# Poisson's ratio, mean nearest-neighbour distance and formation energy for a set of crystals that contain silver

Calculations with SevenNet-0 in SevenNet were carried out for 10 crystals that contain silver. The table gives the resulting Poisson's ratio, mean nearest-neighbour distance and formation energy.

| crystal | structure | Poisson's ratio | mean nearest-neighbour distance (Å) | formation energy (eV/atom) |
|---|---|---|---|---|
| ZnAgAsO4 | I-4 | 0.3375 | 1.864 | -1.11 |
| LiGa2AgO4 | P3m1 | 0.3822 | 1.910 | -1.42 |
| ZnAg2SiS4 | I-42m | 0.3720 | 2.290 | -0.47 |
| Zn2GaAgS4 | I-42m | 0.3345 | 2.356 | -0.65 |
| ZnAg2GeS4 | I-42m | 0.3633 | 2.357 | -0.37 |
| Al3Co2Ag | Cm | 0.3493 | 2.456 | -0.28 |
| In2Ag2SeS3 | C2 | 0.3870 | 2.542 | -0.43 |
| AgPt2Ru | P3m1 | 0.4153 | 2.752 | 0.20 |
| TaAgPt3 | Cm | 0.4043 | 2.754 | -0.43 |
| CuAgPdSn | Pm | 0.4214 | 2.757 | -0.19 |

A higher Poisson's ratio generally goes together with a larger mean nearest-neighbour distance in this table. Comparing LiGa2AgO4 with Al3Co2Ag gives a counterexample. The Poisson's ratio is higher for LiGa2AgO4 (0.3822 against 0.3493), while the mean nearest-neighbour distance is smaller (1.910 Å against 2.456 Å).